Calculations with PET-OMat-S in UPET gave the volume per atom, Poisson's ratio, Debye temperature and Young's modulus of the 8 crystals of space group Pmma in this table.

| crystal | volume per atom (Å³) | Poisson's ratio | elastic Debye temperature (K) | Young's modulus (GPa) |
|---|---|---|---|---|
| TiCo4W | 12.1 | 0.2675 | 475.5 | 294.43 |
| RhW | 14.9 | 0.2901 | 390.6 | 344.97 |
| HfIrSi2 | 16.0 | 0.3240 | 311.3 | 162.21 |
| ZrWN2 | 11.3 | 0.2661 | 554.5 | 398.62 |
| ZrHfTiAlN | 16.2 | 0.2387 | 443.1 | 210.32 |
| CoNiAs2 | 14.1 | 0.3262 | 368.1 | 148.54 |
| TaNbN2 | 10.8 | 0.2762 | 587.1 | 453.23 |
| FeCoB2 | 7.9 | 0.2821 | 735.5 | 358.80 |

The largest volume per atom belongs to ZrHfTiAlN, at 16.2 Å³, and the smallest volume per atom to FeCoB2, at 7.9 Å³. Crystals with a larger volume per atom mostly have a lower Debye temperature. The tendency does not hold for ZrHfTiAlN against CoNiAs2. With a volume per atom of 16.2 Å³ against 14.1 Å³, ZrHfTiAlN still has a Debye temperature of 443.1 K, which is higher than the 368.1 K of CoNiAs2. For the 3 crystals that contain cobalt, the mean volume per atom is 11.4 Å³. For the rest it is 13.8 Å³.